Crystals of three elements: transverse speed of sound, volume per atom, elastic constant C11 and elastic constant C13

Listed: transverse speed of sound, volume per atom, elastic constant C11 and elastic constant C13 of 16 crystals of three elements. All values were calculated with PET-OMat-S in UPET 0.3.1.

\begin{tabular}{lrrrr}
\hline
crystal & transverse speed of sound (km/s) & volume per atom (Å³) & C11 (GPa) & C13 (GPa) \\
\hline
Zn2Ni3O5 (R-3m) & 3.377 & 9.724 & 288 & 124.6 \\
FeCo3Ni (R3m) & 2.954 & 10.996 & 309 & 81.1 \\
HfMoN2 (P312) & 3.631 & 11.040 & 417 & 202.5 \\
Zr3WO8 (P-4m2) & 3.615 & 11.228 & 372 & 62.7 \\
TaNb2C3 (P-3m1) & 4.105 & 11.368 & 503 & 207.3 \\
ZrMoN2 (P-6) & 4.130 & 11.826 & 413 & 153.2 \\
Sc4InN5 (I4/mmm) & 5.030 & 11.848 & 383 & 110.8 \\
ZrCo3P2 (P6/mmm) & 3.249 & 12.489 & 305 & 143.1 \\
TaSN (P4/nmm) & 2.944 & 12.932 & 311 & 127.9 \\
MnPtGe (P6\_3/mmc) & 1.626 & 15.388 & 202 & 69.0 \\
Al2AsP (R-3m) & 3.563 & 17.454 & 155 & 70.0 \\
HfVGe2 (R-3m) & 1.942 & 17.776 & 175 & 125.1 \\
ScVAs2 (R-3m) & 2.793 & 18.174 & 142 & 72.5 \\
In3NiPd (P3m1) & 2.102 & 19.494 & 128 & 60.4 \\
LiAlS2 (P3m1) & 3.216 & 20.104 & 86 & 18.0 \\
Na4HgSb2 (R-3m) & 1.455 & 34.574 & 32 & 4.8 \\
\hline
\end{tabular}

A higher transverse speed of sound tends to go with a higher elastic constant C11, though not in every case. An exception is Al2AsP: its transverse speed of sound is higher than that of TaSN (3.563 km/s against 2.944 km/s), yet its elastic constant C11 is lower (155 GPa against 311 GPa). Of all entries, the transverse speed of sound is highest for Sc4InN5, at 5.030 km/s, and lowest for Na4HgSb2, at 1.455 km/s.